### Computed band gap, electron affinity and ionisation energy for films with (001) faces

The table lists the calculated band gap, electron affinity and ionisation energy of 8 films with (001) faces, obtained with WC in GPAW. All crystal structures were relaxed beforehand with r2SCAN.

| crystal | crystal structure | film | band gap (eV) | electron affinity (eV) | ionisation energy (eV) |
|---|---|---|---|---|---|
| BeO(001) | P4_2/mnm | 8.1 Å | 6.0 | 0.8 | 6.77 |
| CsReO4(001) | I4_1/amd | 14.7 Å | 4.2 | 3.2 | 7.37 |
| ZrTiO4(001) | C2/m | 21.7 Å | 2.4 | 3.8 | 6.24 |
| GeO2(001) | P4_12_12 | 18.0 Å | 2.2 | 5.8 | 7.99 |
| TiO2(001) | Pnma | 4.5 Å | 2.1 | 4.2 | 6.28 |
| PbS(001) | rock salt | 6.0 Å | 1.7 | 2.9 | 4.54 |
| Li4HN(001) | I4_1/a | 7.4 Å | 1.0 | 1.4 | 2.39 |
| InAs(001) | Pa-3 | 11.1 Å | 0.4 | 4.3 | 4.71 |

The band gap is largest for BeO(001) (6.0 eV) and smallest for InAs(001) (0.4 eV). Crystals with a higher ionisation energy tend to have a larger band gap. Compared with BeO(001), GeO2(001) has the higher ionisation energy (7.99 eV against 6.77 eV), yet its band gap is smaller, at 2.2 eV against 6.0 eV.